# Crystals that contain chromium: net spin moments per atom

This table covers 12 crystals that contain chromium. It gives their net spin moments per atom, calculated with PBEsol. The program was GPAW 26.7.0. The mean atomic mass is taken directly from the formula.

```
crystal        structure  net moment per atom (μB)  mean atomic mass (u)
Zr4NbCrN6          P-3m1                       0.2                  49.5
MnCr2Te4            C2/m                       0.2                  95.6
Cr2AuBiO6           Pmm2                       0.4                  60.6
HfCrAgS4            P2/m                       0.4                  66.7
VCrWO6           P-42_1m                       0.5                  42.5
CrBe2Co          Heusler                       0.7                  32.2
Cr4AlCuSe8         F-43m                       0.9                  66.4
NbCr4N5             Immm                       1.0                  37.1
CrNiSb      half-Heusler                       1.0                  77.5
HfCr             WC type                       1.0                 115.2
Cr2CoO4           spinel                       1.3                  32.4
CrFe3               R-3m                       1.4                  54.9
```

No consistent relation between the mean atomic mass and the net spin moment per atom appears in this set.